Lattice parameter a, density and band gap of crystals of space group R-3m that contain lead

Here are 6 crystals of space group R-3m that contain lead, each with its lattice parameter a, density and band gap as calculated with optB88-vdW in CP2K.

| crystal | a (Å) | density (g/cm³) | band gap (eV) |
|---|---|---|---|
| SnPbI4 | 4.62 | 5.270 | 2.03 |
| NaPb | 3.62 | 6.278 | 0.00 |
| PbBi2Te4 | 4.55 | 7.314 | 0.54 |
| Pb2SeS | 4.36 | 7.448 | 0.50 |
| Pb2TeSe | 4.57 | 7.647 | 0.61 |
| HgPbTe2 | 4.56 | 8.317 | 0.00 |

The band gap mostly goes up with the lattice parameter a. Compare HgPbTe2 and Pb2SeS. The lattice parameter a is 4.56 Å for HgPbTe2 and 4.36 Å for Pb2SeS, so HgPbTe2 has the larger lattice parameter a. Still, its band gap of 0.00 eV is smaller than the 0.50 eV of Pb2SeS.